Using PET-OMat-S in UPET, we calculated the Poisson's ratio and shear modulus of 9 crystals of space group Cm, which the table below summarizes.

```
crystal	Poisson's ratio	shear modulus (GPa)
Hf2Ta3CN4	0.308	121
AlGa5As2N4	0.273	59
Al5Cu4Au	0.297	51
Al3Ga2InP6	0.256	44
Zn3Al3AsP2S3	0.266	39
Si2Ge7Sn3	0.232	34
Ge3Sn	0.226	33
Zr2TaCo3	0.411	28
MnCdS2	0.372	16
```

Of the crystals in the table, Zr2TaCo3 has the highest Poisson's ratio (0.411) and Ge3Sn the lowest Poisson's ratio (0.226). In this table, the shear modulus and the Poisson's ratio vary largely independently of each other.